We calculated the minimum direct gaps of 13 crystals of space group R3. The method was HSE06@PBE, and the program was GPAW 26.7.0. The atomic positions and cells had been relaxed with PBE before these runs. The mean atomic mass is not a calculated result. It follows from the formula.

```
crystal,mean atomic mass (u),minimum direct gap (eV)
MgSO,24.12,3.4
Li2HfMoO6,38.43,4.4
AlGaO3,28.94,5.4
MgCdSn2O6,47.01,3.2
Ba3Mg2HgB3O9F3,42.60,4.5
LuAlBi2O6,71.59,4.7
Mg5ZnSe6,55.06,3.2
MgHf2ZnO6,54.27,5.7
AlGa5N6,38.30,3.3
Y2AlGaO6,37.05,5.2
Zr3Si3N8,33.57,3.8
Nb2PbO6,54.33,4.6
ZnCdSn2O6,51.12,2.8
```

Of all crystals here, MgHf2ZnO6 has the largest minimum direct gap. Its value is 5.7 eV. The smallest minimum direct gap belongs to ZnCdSn2O6, with 2.8 eV. In this table, the minimum direct gap and the mean atomic mass show no clear relation. Of the crystals here, 10 contain oxygen. For them the mean minimum direct gap is 4.4 eV, against 3.4 eV for the others.

Some of these crystals exist only on paper. Calculations like these do not show which ones can be made.